# Calculated mean nearest-neighbour distance and minimum direct gap of sheets that contain germanium

The table below lists the calculated mean nearest-neighbour distance and minimum direct gap of 14 sheets that contain germanium. All values were obtained with LDA in CP2K.

| crystal | form | mean nearest-neighbour distance (Å) | minimum direct gap (eV) |
|---|---|---|---|
| GeC | 2 layers | 1.8299 | 1.034 |
| Ge4SeS3 | single layer | 2.4120 | 0.945 |
| GeBiSbS4 | single layer | 2.6696 | 0.966 |
| Ge2Bi2S5 | single layer | 2.6787 | 0.728 |
| ScGe2SbSe5 | single layer | 2.7073 | 0.709 |
| GePb3Se4 | single layer | 2.7252 | 0.907 |
| Ge2Sb2Se5 | single layer | 2.7567 | 0.649 |
| GeIBr | turned 180°, I over Ge | 2.8477 | 2.109 |
| GeSb2Te3S | 2 layers | 2.8573 | 0.173 |
| GeBi2Te2Se2 | single layer | 2.8773 | 0.457 |
| InGeSbTe4 | single layer | 2.9176 | 0.689 |
| InGeBiTe4 | single layer | 2.9357 | 0.650 |
| GeBi2Te3Se | single layer | 2.9546 | 0.565 |
| GeBiSbTe4 | 2 layers | 2.9812 | 0.456 |

The minimum direct gap and the mean nearest-neighbour distance tend to move in opposite directions: a larger minimum direct gap usually comes with a smaller mean nearest-neighbour distance. An exception is found in GeIBr and Ge2Bi2S5. The minimum direct gap is 2.109 eV for GeIBr and 0.728 eV for Ge2Bi2S5, so GeIBr has the larger minimum direct gap, while its mean nearest-neighbour distance, 2.8477 Å, is larger than that of Ge2Bi2S5, 2.6787 Å. The mean nearest-neighbour distance ranges from 1.8299 Å for GeC to 2.9812 Å for GeBiSbTe4.